Calculated defect formation energy and maximum gap near the Fermi level of point defects in crystals that contain cadmium

This table collects the defect formation energy and maximum gap near the Fermi level of 9 point defects in crystals that contain cadmium. Each value was calculated in GPAW with PBEsol.

| crystal | crystal structure | defect | defect formation energy (eV) | max. gap near the Fermi level (eV) |
|---|---|---|---|---|
| Cd5HgS6 | Pm | Cd vacancy (site 3 of 5), cell of 23 atoms | 3.892 | 0.9 |
| Cd2SeS | R3m | Cd vacancy (next to 1 S and 3 Se), cell of 27 atoms | 3.388 | 0.8 |
| CdHgSeS | Pmm2 | S-on-Hg antisite, cell of 32 atoms | 2.099 | 0.2 |
| Cd6TeSe2S3 | Cm | Te interstitial, cell of 37 atoms | 1.842 | 0.4 |
| CdPbTe2 | R-3m | Pb vacancy, cell of 27 atoms | 1.384 | 0.2 |
| ZnCdSeS | Pmc2_1 | Se-on-S antisite, cell of 32 atoms | 0.205 | 0.9 |
| ZnCd3S4 | P3m1 | Cd-on-Zn antisite, cell of 32 atoms | 0.145 | 1.1 |
| CdZnS2 | P-4m2 | O interstitial, cell of 33 atoms | −0.004 | 1.2 |
| Mg4ZnCdO6 | P-3m1 | Zn-on-Cd antisite, cell of 48 atoms | −0.585 | 2.4 |

Splitting the table by whether the crystals contain zinc gives a mean maximum gap near the Fermi level of 1.4 eV for those 4 and 0.5 eV for the rest. Crystals with a larger maximum gap near the Fermi level tend to have a lower defect formation energy. The trend does not hold for the Cd vacancy in Cd5HgS6 and the Pb vacancy in CdPbTe2. Although the maximum gap near the Fermi level of the Cd vacancy in Cd5HgS6 is larger, at 0.9 eV compared with 0.2 eV, its defect formation energy is higher: 3.892 eV against 1.384 eV.